Calculations with revTPSS in VASP 6.6.1 provided the band gap, ionisation energy and electron affinity of the 11 films with (11-20) faces in the table. The structures used in these calculations had previously been relaxed with r2SCAN.

```
crystal             crystal structure    film  band gap (eV)  ionisation energy (eV)  electron affinity (eV)
KNO3(11-20)                       R3m  11.0 Å          3.328                    6.08                    2.75
MgSe(11-20)                  wurtzite   6.3 Å          3.125                    6.08                    2.96
CdSe(11-20)                  wurtzite   4.3 Å          2.361                    5.97                    3.61
Al3In2P5(11-20)                   R3m   8.0 Å          1.432                    5.54                    4.11
SnPb2Se3(11-20)                 P-3m1   4.3 Å          1.393                    4.61                    3.22
Sn3TeSe2(11-20)                 P-3m1   4.4 Å          1.160                    4.75                    3.59
HgCdTe2(11-20)                    R3m   9.4 Å          1.100                    5.15                    4.05
AlGa4Sb2As3(11-20)                R3m   8.3 Å          0.876                    4.88                    4.01
InSb(11-20)                  wurtzite   6.9 Å          0.759                    4.96                    4.20
AlInSbP(11-20)                    R3m   6.4 Å          0.448                    5.13                    4.69
B3SbAs2(11-20)                   P3m1   7.0 Å          0.354                    5.03                    4.68
```

With 3.328 eV, the band gap of KNO3(11-20) is the largest in the set. With 0.354 eV, that of B3SbAs2(11-20) is the smallest. For most pairs of crystals in the table, the one with the larger electron affinity has the smaller band gap.

An exception is CdSe(11-20): its electron affinity is larger than that of SnPb2Se3(11-20) (3.61 eV against 3.22 eV), yet its band gap is larger (2.361 eV against 1.393 eV). A mean band gap of 0.609 eV is found for the 4 crystals that contain antimony, and one of 1.986 eV for the rest. A similar electron affinity does not imply a similar band gap, as seen for CdSe(11-20) (3.61 eV, 2.361 eV) and Sn3TeSe2(11-20) (3.59 eV, 1.160 eV).